## Substitution energy and distance to the site's neighbours of cadmium-doped crystals

The table lists the substitution energy and distance to the site's neighbours of 17 cadmium-doped crystals, calculated with PBEsol in the unnamed plane-wave code.

| crystal | crystal structure | defect | substitution energy (eV) | mean distance to neighbours (Å) |
|---|---|---|---|---|
| AlPd | CsCl type | Cd-doped, cell of 32 atoms | 0.93 | 2.75 |
| Zn2Sn2SbAs3 | C2 | Cd-doped, cell of 32 atoms | 0.28 | 2.64 |
| AlCo2Si2 | P-3m1 | Cd-doped, cell of 45 atoms | 2.39 | 2.46 |
| BaIn9Ir2 | P6/mmm | Cd-doped, cell of 24 atoms | 0.01 | 3.13 |
| Co | fcc | Cd-doped, cell of 27 atoms | 1.26 | 2.56 |
| InRh | CsCl type | Cd-doped, cell of 32 atoms | 0.19 | 2.79 |
| TiZnO3 | R-3 | Cd-doped, cell of 40 atoms | 0.86 | 2.25 |
| Li3Bi | Fm-3m | Cd-doped, cell of 32 atoms | 1.39 | 2.98 |
| CoTe2 | Pnnm | Cd-doped, cell of 24 atoms | 1.24 | 2.83 |
| GaCuSiSe4 | I-4 | Cd-doped, cell of 35 atoms | 0.90 | 2.61 |
| CuBC4N4 | P-43m | Cd-doped, cell of 40 atoms | 2.29 | 2.14 |
| Ga3In5Ir4 | P-43m | Cd-doped, cell of 24 atoms | 0.60 | 2.76 |
| AuSn | NiAs type | Cd-doped, cell of 32 atoms | 0.53 | 2.91 |
| SiC | P6_3mc | Cd-doped, cell of 48 atoms | 5.68 | 2.16 |
| Sc2O3 | C2/m | Cd-doped, cell of 45 atoms | 8.18 | 2.26 |
| Ta2O5 | C2/c | Cd-doped, cell of 28 atoms | 12.15 | 2.17 |
| GaInSe2 | – | Cd-doped, sheet, cell of 36 atoms | 1.13 | 2.60 |

Cd-doped BaIn9Ir2 has the largest distance to the site's neighbours (3.13 Å) and Cd-doped CuBC4N4 the smallest (2.14 Å). A larger distance to the site's neighbours usually goes together with a lower substitution energy in this table. The trend is broken by Cd-doped Li3Bi and Cd-doped Zn2Sn2SbAs3. With 2.98 Å, Cd-doped Li3Bi has a larger distance to the site's neighbours than Cd-doped Zn2Sn2SbAs3 with 2.64 Å, but the substitution energy of Cd-doped Li3Bi (1.39 eV) is higher than that of Cd-doped Zn2Sn2SbAs3 (0.28 eV). Cd-doped CoTe2 and Cd-doped TiZnO3 form another exception. Although Cd-doped CoTe2 has a larger distance to the site's neighbours than Cd-doped TiZnO3 (2.83 Å and 2.25 Å), the substitution energy of Cd-doped CoTe2 (1.24 eV) is higher than that of Cd-doped TiZnO3 (0.86 eV). All defects are taken as neutral. Their energies refer to atoms exchanged with the pure elements.